In this experiment 10 crystals with the Heusler structure were calculated with PBEsol in VASP 6.6.1, and their Young's modulus, degree of spin polarisation near the Fermi level and net spin moment per atom are set out below.

| crystal | Young's modulus (GPa) | degree of spin polarisation (%) | net moment per atom (μB) |
|---|---|---|---|
| Zn2RhRu | 192.38 | 38 | 0.21 |
| Ti2VPt | 186.76 | 59 | 0.21 |
| AlFe2W | 206.61 | 87 | 0.22 |
| ZrCo2Sn | 214.00 | 43 | 0.50 |
| CrBe2Co | 209.23 | 27 | 0.65 |
| Fe2ReSi | 152.86 | 65 | 0.65 |
| VCo2Sn | 187.95 | 47 | 0.74 |
| CrGaCo2 | 224.00 | 95 | 0.75 |
| FeOs2Sn | 252.65 | 24 | 0.97 |
| Mn2FeCo | 277.29 | 76 | 1.74 |

Of the crystals in the table, Mn2FeCo has the highest Young's modulus, at 277.29 GPa, and Fe2ReSi the lowest, at 152.86 GPa. The Young's modulus and the net spin moment per atom broadly go together: crystals whose Young's modulus is higher mostly have a larger net spin moment per atom. The tendency fails for Zn2RhRu relative to Fe2ReSi: the Young's modulus is higher for Zn2RhRu (192.38 GPa, as against 152.86 GPa), whereas the net spin moment per atom is smaller (0.21 μB, as against 0.65 μB).